We calculated the elastic constant C13 and elastic constant C11 of 8 crystals that contain zinc with r2SCAN+rVV10, using the unnamed plane-wave code. The results are collected in the table.

| crystal | structure | C13 (GPa) | C11 (GPa) |
|---|---|---|---|
| ZnCl2 | R-3m | 9.43 | 85.7 |
| ZnHgSeS | P3m1 | 45.23 | 88.4 |
| ZnGe2SnO5 | P3m1 | 18.42 | 192.1 |
| HfZnGe2O5 | P3m1 | 16.89 | 206.3 |
| MgHf2ZnO6 | R3 | 96.37 | 314.1 |
| MgZnSn2O6 | R3 | 97.21 | 314.9 |
| Mg3ZnO4 | R-3m | 83.79 | 347.5 |
| MgZnGe2O6 | R3 | 97.86 | 387.6 |

In most cases, the crystals with the higher elastic constant C11 also showed the higher elastic constant C13. HfZnGe2O5 and ZnHgSeS went against the tendency. The elastic constant C11 was higher for HfZnGe2O5 (206.3 GPa) than for ZnHgSeS (88.4 GPa), while the elastic constant C13 of HfZnGe2O5 (16.89 GPa) was lower than that of ZnHgSeS (45.23 GPa). Of the crystals in the table, MgZnGe2O6 had the highest elastic constant C11 (387.6 GPa) and ZnCl2 the lowest elastic constant C11 (85.7 GPa).